**Calculated electron affinity and band gap of films that contain oxygen**

Listed here are 8 films that contain oxygen together with their electron affinity and band gap. The calculations used rev-vdW-DF2 as implemented in VASP. Geometries come from a prior relaxation with PBE.

\begin{tabular}{lrrrr}
\hline
crystal & crystal structure & film & electron affinity (eV) & band gap (eV) \\
\hline
HfO2(100) & P4\_2/nmc & 7.2 Å & 2.51 & 3.61 \\
Mg2TiSiO6(0001) & – & 9 Å, Si at the surface & 4.09 & 3.39 \\
Mg2TiGeO6(0001) & – & 9 Å, Ge at the surface & 4.09 & 3.38 \\
TiO2(100) & C2/m & 11.8 Å & 4.99 & 2.76 \\
SiGeO4(010) & Cmmm & 6.2 Å & 5.87 & 2.33 \\
Mg2TiSnO6(0001) & – & 9 Å, Sn at the surface & 3.98 & 1.96 \\
TiSnO4(010) & Cmmm & 10.1 Å & 5.88 & 1.47 \\
In2O3(0001) & R-3c & 9.8 Å & 5.35 & 1.31 \\
\hline
\end{tabular}

- TiSnO4(010) and HfO2(100) mark the two ends of the range in electron affinity, with 5.88 eV and 2.51 eV.
- On the whole, band gap runs against electron affinity: where the electron affinity is larger, the band gap tends to be smaller.
- Compare TiO2(100) with Mg2TiSnO6(0001). TiO2(100) has the larger electron affinity, 4.99 eV against 3.98 eV, and still its band gap of 2.76 eV is larger than the 1.96 eV of Mg2TiSnO6(0001).